Tabulated band gap and electron affinity of films that contain tellurium

This memo reports the band gap and electron affinity of 9 films that contain tellurium. All values were calculated with AM05 using SIESTA 5.4.2. The calculations were performed on structures that had been relaxed beforehand with PBEsol.

| crystal | crystal structure | film | band gap (eV) | electron affinity (eV) |
|---|---|---|---|---|
| GaCuTeS(11-20) | R3m | 6.0 Å | 0.3 | 4.48 |
| ScZn2Te3H(11-20) | P-6m2 | 7.8 Å | 0.8 | 4.32 |
| Ge3TeSeS(11-20) | P3m1 | 5.9 Å | 0.6 | 4.11 |
| GeSn4Te4Se(11-20) | R3m | 6.5 Å | 0.4 | 4.04 |
| Cd2Hg2Te3Se(11-20) | P3m1 | 9.1 Å | 1.3 | 3.96 |
| Cd3Te2Se(100) | I-4m2 | 9.0 Å | 1.5 | 3.71 |
| Pb3Te2Se(110) | I4/mmm | 9.5 Å | 0.7 | 3.70 |
| YInTeSe(11-20) | R3m | 4.2 Å | 1.8 | 3.02 |
| Zn5Te2Se2S(11-20) | R3m | 4.1 Å | 3.1 | 2.50 |

- At 3.1 eV, the band gap of Zn5Te2Se2S(11-20) is the largest in this set. That of GaCuTeS(11-20), at 0.3 eV, is the smallest.
- In general, crystals with a larger electron affinity have a smaller band gap, although the relation is not strict.
- The tendency is not followed by ScZn2Te3H(11-20) and GeSn4Te4Se(11-20). Here ScZn2Te3H(11-20) has the larger electron affinity, 4.32 eV compared with 4.04 eV, while its band gap of 0.8 eV is larger than the value of 0.4 eV for GeSn4Te4Se(11-20).
- A second exception is given by Cd2Hg2Te3Se(11-20) and Pb3Te2Se(110). Of the two, the larger electron affinity belongs to Cd2Hg2Te3Se(11-20) (3.96 eV, against 3.70 eV for Pb3Te2Se(110)), while its band gap of 1.3 eV is nonetheless larger than the 0.7 eV of Pb3Te2Se(110).